We ran rev-vdW-DF2 in CP2K 2026.2 on 13 crystals of space group P-6m2. What came out is the bulk modulus, Poisson's ratio and elastic constant C13 you see in the table.

\begin{tabular}{lrrr}
\hline
crystal & bulk modulus (GPa) & Poisson's ratio & C13 (GPa) \\
\hline
AlInTe2 & 23 & 0.257 & 9 \\
BaLiBi & 27 & 0.214 & 10 \\
BaLiSb & 30 & 0.214 & 12 \\
TaWTe4 & 39 & 0.234 & 11 \\
HfTaSe4 & 43 & 0.260 & 10 \\
TaCdSe2 & 44 & 0.309 & 13 \\
TaMoSe4 & 47 & 0.257 & 15 \\
WSeS & 55 & 0.213 & 11 \\
HfMoS4 & 56 & 0.294 & 12 \\
SiPbC2 & 62 & 0.407 & 6 \\
SiSnC2 & 70 & 0.352 & 5 \\
GeSiC2 & 82 & 0.279 & 3 \\
TiSiC2 & 162 & 0.343 & 52 \\
\hline
\end{tabular}

The Poisson's ratio runs from 0.213 for WSeS up to 0.407 for SiPbC2. Now compare the bulk modulus with the Poisson's ratio. A higher bulk modulus mostly comes with a higher Poisson's ratio. But look at WSeS and AlInTe2. WSeS has the higher bulk modulus, 55 GPa against 23 GPa. Yet its Poisson's ratio is lower: 0.213 against 0.257. The bulk modulus of WSeS is 55 GPa. For HfMoS4 it's 56 GPa. Almost the same. But the Poisson's ratio is 0.213 for one and 0.294 for the other. Average the Poisson's ratio over the 4 crystals that contain silicon. You get 0.345. Over the rest, 0.250.